## Calculated lattice parameter a and density for crystals of space group I-42d that contain selenium

Here we look at 7 crystals of space group I-42d that contain selenium. The table shows their lattice parameter a and density. We calculated these values with r2SCAN+D3(BJ), using the unnamed code. Note the mean atomic mass in the table. It depends only on the formula and is not a calculation result.

| crystal | a (Å) | mean atomic mass (u) | density (g/cm³) |
|---|---|---|---|
| GaAgSe2 | 5.99 | 84 | 5.7 |
| CuBSe2 | 5.26 | 58 | 5.8 |
| InCuSe2 | 5.77 | 84 | 5.8 |
| SiSe2 | 5.77 | 62 | 4.0 |
| GaCuSe2 | 5.58 | 73 | 5.6 |
| InAgSe2 | 6.12 | 95 | 5.7 |
| GeSe2 | 5.80 | 77 | 4.7 |

Which crystal has the largest lattice parameter a? The answer is InAgSe2, with 6.12 Å. The smallest lattice parameter a is found for CuBSe2, with 5.26 Å. There is a tendency in the table. Crystals with a higher mean atomic mass generally show a larger lattice parameter a. It holds for most crystals, but not necessarily for all. Be careful with this trend. For InCuSe2, the mean atomic mass is 84 u and the lattice parameter a is 5.77 Å. For GeSe2, the mean atomic mass is 77 u and the lattice parameter a is 5.80 Å. Here the higher mean atomic mass comes with a lattice parameter a that is smaller.